### Calculated ionisation energy, electron affinity and band gap of films that contain selenium

For 9 films that contain selenium, the ionisation energy, electron affinity and band gap were calculated with optB86b-vdW using VASP, and the values are given below. Prior to these calculations, all structures were relaxed with r2SCAN.

| crystal | crystal structure | film | ionisation energy (eV) | electron affinity (eV) | band gap (eV) |
|---|---|---|---|---|---|
| Cd2SeS(11-20) | P3m1 | 8.4 Å | 6.091 | 4.448 | 1.64 |
| Cd3SeS2(010) | Imm2 | 6.3 Å | 5.786 | 4.345 | 1.44 |
| InAgSe2(110) | I-42d | 13.1 Å | 5.693 | 4.910 | 0.78 |
| ZnHgTeSe(11-20) | R3m | 8.6 Å | 5.395 | 4.350 | 1.05 |
| GeSn2Te2Se(11-20) | P3m1 | 6.4 Å | 4.911 | 4.319 | 0.59 |
| SnPb2Se3(100) | I4/mmm | 4.3 Å | 4.882 | 3.590 | 1.29 |
| Pb3Se2S(11-20) | P-3m1 | 8.5 Å | 4.741 | 3.624 | 1.12 |
| Sn3TeSeS(11-20) | P3m1 | 8.5 Å | 4.664 | 3.849 | 0.82 |
| IrSnSe(100) | P2_1/c | 11.8 Å | 4.414 | 4.232 | 0.18 |

For Cd2SeS(11-20) an ionisation energy of 6.091 eV was obtained, the highest in the set, and for IrSnSe(100) one of 4.414 eV, the lowest. Crystals with a higher ionisation energy tend to have a larger electron affinity as well.

This tendency is not followed by SnPb2Se3(100) and IrSnSe(100). Although SnPb2Se3(100) has the higher ionisation energy (4.882 eV, compared with 4.414 eV for IrSnSe(100)), its electron affinity of 3.590 eV is smaller than the 4.232 eV of IrSnSe(100). A mean ionisation energy of 4.718 eV is found for the 4 crystals that contain tin, compared with 5.541 eV for the rest.